Calculations with SevenNet-l3i5 in SevenNet 0.13.0 provided the density, elastic constant C11, elastic constant C12 and minimum optical phonon frequency of 9 crystals that contain iridium, which are presented in the following table.

```
crystal     structure  density (g/cm³)  C11 (GPa)  C12 (GPa)  min. optical phonon at Γ (cm⁻¹)
CuIr           P4/mmm             15.6      326.2        155                             99.5
CoIrSi4          R-3m              7.1      176.7        131                             87.4
NbRhIr2        P4/mmm             15.9      387.4        232                             84.3
AlNiCuIr          R3m             11.2      322.0        194                             80.7
AlNiIrRu          R3m             11.7      289.0        217                             76.1
TiIr7           Fm-3m             20.1      446.2        295                             71.5
ZnGa2Ir2       I4/mmm             11.9       94.0        141                             66.4
CoIrRu2Si8        R3m              6.5      152.3        133                             59.5
Ta2IrW        Heusler             18.5      286.3        261                             21.4
```

For most pairs of crystals in the table, the one with the higher elastic constant C12 also has the higher density. AlNiCuIr and ZnGa2Ir2 go against this tendency. AlNiCuIr has the higher elastic constant C12 of the two (194 GPa against 141 GPa). Yet its density is lower: 11.2 g/cm³ against 11.9 g/cm³. With a density of 20.1 g/cm³, TiIr7 stands at the top of the set. CoIrRu2Si8 stands at the bottom, with 6.5 g/cm³.